The table below lists distance to the site's neighbours and change in volume per atom for 10 point defects in crystals that contain tin. All values are calculated, using PET-OMat-S+D3(BJ) in UPET.

```
crystal,crystal structure,defect,mean distance to neighbours (Å),change in volume (%)
Sn2Se3S,P-3m1,16.7% Cl,2.8537,-0.31
SnSeS,P6_3mc,25% Cl,2.8296,0.47
Sn4SeS7,Pm,"Sb-doped, cell of 24 atoms",2.6552,0.13
Cu2ZnSnSe4,I-4,"Au-doped, cell of 40 atoms",2.5401,-0.91
SnS2,Fd-3m,12.5% Al,2.4534,-1.92
HfSn4Se3S7,Cm,"As-doped, cell of 30 atoms",2.7117,-0.42
Sn5Se3S7,P3m1,4.76% As,2.7006,-0.24
ZnAg2SnS4,I-42m,"Br-doped, cell of 32 atoms",2.7950,2.00
TiSnPb2O6,R3m,"In-doped, cell of 30 atoms",2.2980,-0.01
BaSnO3,cubic perovskite,"Sr-doped, cell of 40 atoms",2.9015,-0.66
```

In this set, change in volume per atom and distance to the site's neighbours look unrelated. In-doped TiSnPb2O6 has the smallest distance to the site's neighbours here, 2.2980 Å. At the other end is Sr-doped BaSnO3, with 2.9015 Å.